Calculated change in volume per atom and distance to the site's neighbours of point defects in crystals that contain oxygen

For 15 point defects in crystals that contain oxygen, the change in volume per atom and distance to the site's neighbours were calculated with r2SCAN using the unnamed code, and the results are collected in the table below.

```
crystal	crystal structure	defect	change in volume (%)	mean distance to neighbours (Å)
SrCu2O3	Pmmn	Lu-doped, cell of 48 atoms	-1.863	2.402
HfO2	P2_1/c	Mo-doped, cell of 24 atoms	-0.904	2.112
ZrHfTi2O8	Cm	Al-doped, cell of 36 atoms	-0.897	1.916
BaTiO3	Amm2	Mo-doped, cell of 40 atoms	-0.350	2.030
LiTaO3	R3c	Cu-doped, cell of 70 atoms	0.456	2.396
La2MgHfO6	P2_1/c	N-doped, cell of 40 atoms	0.476	2.147
Li2CrO4	Cmcm	12.5% V	0.503	1.707
HfNb3O8	Immm	F-doped, cell of 24 atoms	0.751	2.270
MoSnO4	I4_1md	Ta-doped, cell of 24 atoms	0.906	1.997
Ba2TiSnO6	Fm-3m	Nb-doped, cell of 40 atoms	1.618	1.996
Ti3NbO8	Cmmm	In-doped, cell of 24 atoms	2.576	2.131
Y2CO	R-3m	Cl-doped, cell of 28 atoms	3.173	2.696
LiNbO3	R3c	Zr-doped, cell of 40 atoms	3.205	2.122
MgO2	Pa-3	Se-doped, cell of 48 atoms	3.911	1.811
MgZn5O6	P3m1	Cl-doped, cell of 36 atoms	4.125	2.430
```

The largest distance to the site's neighbours in the table belongs to Cl-doped Y2CO, at 2.696 Å, while the smallest is that of Li2CrO4 with 12.5% V, at 1.707 Å. For the crystals considered here, the distance to the site's neighbours and the change in volume per atom vary largely independently of each other. Mo-doped HfO2 and Zr-doped LiNbO3 have nearly the same distance to the site's neighbours (2.112 Å and 2.122 Å), yet their change in volume per atom differs clearly (-0.904 % against 3.205 %).